# Table of change in volume per atom, maximum gap near the Fermi level and distance to the site's neighbours for point defects in crystals that contain nitrogen

Below you find the change in volume per atom, maximum gap near the Fermi level and distance to the site's neighbours of 10 point defects in crystals that contain nitrogen. None of these values were measured. They were calculated with r2SCAN+D3(BJ)-ATM in the unnamed plane-wave code.

| crystal | crystal structure | defect | change in volume (%) | max. gap near the Fermi level (eV) | mean distance to neighbours (Å) |
|---|---|---|---|---|---|
| CuBC4N4 | P-43m | As-doped, cell of 40 atoms | 3.5 | 2.77 | 1.6397 |
| CdCN2 | R-3m | Al-doped, cell of 64 atoms | 1.4 | 2.29 | 1.7080 |
| Si2N2O | Cmc2_1 | H-doped, cell of 60 atoms | 0.8 | 3.14 | 1.7110 |
| GaAlN2 | P-4m2 | Si-doped, cell of 32 atoms | -0.3 | 3.38 | 1.7761 |
| InN | wurtzite | Nb-doped, cell of 36 atoms | 0.6 | 0.32 | 1.9685 |
| CuPN2 | I-42d | Sn-doped, cell of 40 atoms | 3.7 | 1.87 | 2.0008 |
| GaN | wurtzite | 2.78% Re | 0.6 | 2.40 | 2.0207 |
| GaInN2 | Cm | Sn-doped, cell of 36 atoms | 2.3 | 0.59 | 2.0969 |
| Sc3GaN4 | R-3m | C-doped, cell of 32 atoms | 0.8 | 0.71 | 2.1910 |
| YSc4N5 | C2/m | 4% C | 0.5 | 0.24 | 2.3220 |

There is a tendency in the table. Crystals with a larger distance to the site's neighbours generally show a smaller maximum gap near the Fermi level. It holds for most crystals, but not necessarily for all. Here is one exception. The distance to the site's neighbours of Si-doped GaAlN2 is 1.7761 Å, and that of As-doped CuBC4N4 is 1.6397 Å. So Si-doped GaAlN2 has the larger distance to the site's neighbours. But the maximum gap near the Fermi level of Si-doped GaAlN2 is larger: 3.38 eV, compared with 2.77 eV for As-doped CuBC4N4. Here is one more case that does not follow the tendency. It concerns GaN with 2.78% Re and Nb-doped InN. GaN with 2.78% Re has a larger distance to the site's neighbours than Nb-doped InN (2.0207 Å and 1.9685 Å). But GaN with 2.78% Re has a larger maximum gap near the Fermi level (2.40 eV and 0.32 eV).